With r2SCAN in VASP, the formation energy and Poisson's ratio were calculated for 10 crystals of two elements. The results are listed in the table.

| crystal | structure | formation energy (eV/atom) | Poisson's ratio |
|---|---|---|---|
| HfO2 | P4_2/mnm | -3.892 | 0.294 |
| TlI | CsCl type | -0.853 | 0.312 |
| AuPt | CsCl type | 0.122 | 0.428 |
| GaN | wurtzite | -0.681 | 0.256 |
| TaPd | P4/nmm | -0.375 | 0.353 |
| Y2O3 | P-3m1 | -3.883 | 0.346 |
| Sr3As2 | Fdd2 | -1.254 | 0.304 |
| PbF2 | fluorite | -2.586 | 0.357 |
| TiC | rock salt | -1.045 | 0.207 |
| InAs | Pa-3 | -0.271 | 0.267 |

The formation energy and the Poisson's ratio are not related in any clear way here. At the top of the range in Poisson's ratio stands AuPt, with 0.428. At the bottom stands TiC, with 0.207.